Exercise: comparing maximum zone-centre phonon frequency without LO shift, density and shear modulus across crystals that contain nickel

For this exercise, 9 crystals that contain nickel were calculated with MEAM in LAMMPS 22 Jul 2025, and the table gives their maximum zone-centre phonon frequency without LO shift, density and shear modulus.

```
crystal            max. phonon at Γ, no LO shift (cm⁻¹)  density (g/cm³)  shear modulus (GPa)
Ni6Pt (C2/m)                                      270.1           11.196                 79.5
Ni3Pd (P2_1/m)                                    282.2            9.733                 73.7
NiCu4 (C2/m)                                      248.9            8.947                 58.7
Ni2Cu5 (C2/m)                                     252.4            8.946                 62.0
Fe2Co3Ni3 (P-4m2)                                 300.6            8.542                 84.1
MnFeNi6 (Cmmm)                                    307.1            8.527                 79.9
Fe3Co3Ni4 (P4mm)                                  286.3            8.497                 77.7
Fe2Co2Ni (I4mm)                                   275.5            8.428                 70.8
Fe8Co7Ni (P4/mmm)                                 286.1            8.175                 76.4
```

The maximum zone-centre phonon frequency without LO shift ranges from 248.9 cm⁻¹ for NiCu4 up to 307.1 cm⁻¹ for MnFeNi6. As a rule, the shear modulus and the maximum zone-centre phonon frequency without LO shift rise together here, although the rule need not hold for every pair. Check Ni6Pt and Ni3Pd for yourself. Ni6Pt has the higher shear modulus (79.5 GPa, against 73.7 GPa for Ni3Pd), yet its maximum zone-centre phonon frequency without LO shift (270.1 cm⁻¹) is lower than that of Ni3Pd (282.2 cm⁻¹). Of the crystals in the table, 5 contain iron. Their mean maximum zone-centre phonon frequency without LO shift is 291.1 cm⁻¹, compared with 263.4 cm⁻¹ for all the others.